# Crystals that contain tantalum: density of states near the Fermi level, product of resistivity and mean free path, c-axis Drude plasma energy and basal-plane phonon-limited resistivity at 300 K

Each of the 7 crystals that contain tantalum below appears with its density of states near the Fermi level, product of resistivity and mean free path, c-axis Drude plasma energy and basal-plane phonon-limited resistivity at 300 K, computed with r2SCAN in the unnamed plane-wave code.

```
crystal   structure  DOS within 0.2 eV of the Fermi level (states/eV per atom)  resistivity × mean free path (×10⁻¹⁶ Ω m²)  c-axis Drude plasma energy (eV)  basal-plane phonon-limited resistivity at 300 K (μΩ cm)
TaCo2Cu      P4/mmm                                                       0.17                                       33.47                              2.7                                                      9.9
TaSiAs       P4/nmm                                                       0.23                                       32.17                              3.1                                                     42.1
Ta2NbN3       P-62m                                                       0.11                                       35.33                              3.1                                                     12.5
TiTaAlMo       P4mm                                                       0.48                                       20.64                              3.2                                                     35.6
TaSi2        I4/mmm                                                       0.26                                       12.76                              5.0                                                      9.0
TaVN           P3m1                                                       0.49                                        9.68                              5.6                                                     19.8
MgTaPt2      P4/mmm                                                       0.37                                       12.00                              6.2                                                     11.2
```

Crystals with a larger product of resistivity and mean free path mostly have a lower density of states near the Fermi level. For TiTaAlMo and TaSi2, the tendency is reversed. Although TiTaAlMo has the larger product of resistivity and mean free path (20.64 ×10⁻¹⁶ Ω m² against 12.76 ×10⁻¹⁶ Ω m²), its density of states near the Fermi level of 0.48 states/eV per atom is higher than that of TaSi2, 0.26 states/eV per atom. For density of states near the Fermi level, the extremes are TaVN with 0.49 states/eV per atom and Ta2NbN3 with 0.11 states/eV per atom.